Calculations with PBE+D3(BJ) in GPAW provided the work function and density of states near the Fermi level for the 11 sheets that contain hafnium in the following table.

```
crystal            form  work function (eV)  DOS within 0.2 eV of the Fermi level (states/eV per atom)
ZrHfVTe6       2 layers               4.882                                                       0.55
HfTaTe4    single layer               4.413                                                       0.53
HfMoS4         2 layers               6.179                                                       0.52
Hf2VS6         2 layers               5.910                                                       0.46
HfTaSe4        4 layers               4.837                                                       0.38
ZrHfNbS6   single layer               5.427                                                       0.35
HfTe3          3 layers               4.660                                                       0.32
HfTe2          3 layers               4.749                                                       0.28
HfTeS      single layer               4.886                                                       0.23
HfSnSe4    single layer               5.770                                                       0.21
HfTaSn2S8  single layer               5.689                                                       0.15
```

Among these crystals, the highest density of states near the Fermi level belongs to ZrHfVTe6, at 0.55 states/eV per atom, and the lowest to HfTaSn2S8, at 0.15 states/eV per atom. No clear connection between density of states near the Fermi level and work function appears in these data. A close match in density of states near the Fermi level does not mean a close match in work function: HfTaTe4 and HfMoS4 have 0.53 states/eV per atom and 0.52 states/eV per atom, but 4.413 eV and 6.179 eV.